Calculated mean nearest-neighbour distance, band gap and formation energy for crystals of space group P-43m

The values in this table are mean nearest-neighbour distance, band gap and formation energy for 13 crystals of space group P-43m, calculated in VASP 6.6.1 at the PBE level. The average atomic mass is just a consequence of the composition, so it is not an output of the calculations.

| crystal | mean atomic mass (u) | mean nearest-neighbour distance (Å) | band gap (eV) | formation energy (eV/atom) |
|---|---|---|---|---|
| VCo4Mo3Si4 | 57.24 | 2.3840 | 0.0 | -0.2957 |
| Mg4ZrN4 | 27.16 | 2.1191 | 2.4 | -0.7527 |
| CdHg3Te4 | 153.07 | 2.8753 | 0.0 | -0.2350 |
| NaLi4Tl3S4 | 66.01 | 2.8439 | 1.0 | -0.6688 |
| Zn3Sb2P4 | 62.62 | 2.5843 | 0.0 | 0.1758 |
| Cd4AgAu3Sb4 | 136.29 | 2.8870 | 0.0 | -0.0839 |
| Cd4Cu4AsP3 | 72.64 | 2.6090 | 0.0 | 0.0830 |
| In7Cu4Sn | 98.05 | 2.7693 | 0.0 | -0.0139 |
| Be4SeS3 | 26.40 | 2.1355 | 2.7 | -0.9812 |
| Ca4Mg3Ge4Pb | 60.91 | 2.9545 | 0.0 | -0.4145 |
| Al4P3N | 26.86 | 2.1379 | 0.6 | -0.6464 |
| Zr4H7O | 32.33 | 2.1070 | 0.0 | -0.8861 |
| Ni4N | 49.76 | 1.7546 | 0.0 | 0.1970 |

In most cases, a crystal whose mean nearest-neighbour distance is larger also has a mean atomic mass that is higher. An example that does not fit is Ca4Mg3Ge4Pb against In7Cu4Sn: 2.9545 Å against 2.7693 Å in mean nearest-neighbour distance, but 60.91 u against 98.05 u in mean atomic mass, so the mean atomic mass of Ca4Mg3Ge4Pb is lower. The largest mean nearest-neighbour distance in the table belongs to Ca4Mg3Ge4Pb (2.9545 Å), and the smallest to Ni4N (1.7546 Å). A similar mean nearest-neighbour distance does not mean a similar mean atomic mass. CdHg3Te4 has 2.8753 Å and NaLi4Tl3S4 has 2.8439 Å, yet the mean atomic masses are 153.07 u and 66.01 u. As is usual for PBE, the band gaps here are likely smaller than what would be measured.